Crystals that contain selenium compared by band gaps

For 14 crystals that contain selenium, the following table gives the band gaps as calculated with PW91 in SIESTA 5.4.2. The structures used here come from an earlier relaxation with r2SCAN. Unlike the other columns, the mean atomic mass needs no calculation: it comes straight from the formula.

<table>
<tr><th>crystal</th><th>structure</th><th>mean atomic mass (u)</th><th>band gap (eV)</th></tr>
<tr><td>Bi2Se</td><td>P-3m1</td><td>165.64</td><td>0.00</td></tr>
<tr><td>CdPb2Te2Se</td><td>I4mm</td><td>143.50</td><td>0.00</td></tr>
<tr><td>Pb5Se2S3</td><td>Immm</td><td>129.01</td><td>0.47</td></tr>
<tr><td>Cd2TeSe</td><td>R-3m</td><td>107.85</td><td>0.00</td></tr>
<tr><td>ZnCd7Se8</td><td>P3m1</td><td>92.75</td><td>0.72</td></tr>
<tr><td>Zr3HfSe8</td><td>Pmmm</td><td>90.33</td><td>0.00</td></tr>
<tr><td>Tl2CdSe2O6</td><td>R-3m</td><td>70.46</td><td>3.02</td></tr>
<tr><td>Zn5HgSe2S4</td><td>Cm</td><td>67.81</td><td>1.08</td></tr>
<tr><td>Mg3Zn2HgSe2S4</td><td>Cm</td><td>57.54</td><td>1.50</td></tr>
<tr><td>Cs2CdSe2O6</td><td>R-3m</td><td>57.47</td><td>3.66</td></tr>
<tr><td>Mg4ZnHgSe2S4</td><td>Cm</td><td>54.11</td><td>1.72</td></tr>
<tr><td>MgSe</td><td>rock salt</td><td>51.64</td><td>1.93</td></tr>
<tr><td>Rb2CdSe2O6</td><td>R-3m</td><td>48.84</td><td>3.78</td></tr>
<tr><td>Na2CdSe2O6</td><td>R-3m</td><td>37.48</td><td>3.66</td></tr>
</table>

The mean atomic mass of Mg3Zn2HgSe2S4, 57.54 u, is very close to that of Cs2CdSe2O6, 57.47 u. Their band gap is not: 1.50 eV for Mg3Zn2HgSe2S4 and 3.66 eV for Cs2CdSe2O6. If you sort the crystals by mean atomic mass, the band gap generally falls as you go, if not at every single step. Not every crystal fits, though. Pb5Se2S3 has a higher mean atomic mass than Zr3HfSe8 (129.01 u against 90.33 u), yet a larger band gap (0.47 eV against 0.00 eV).

In general, PW91 underestimates band gaps compared with measurements.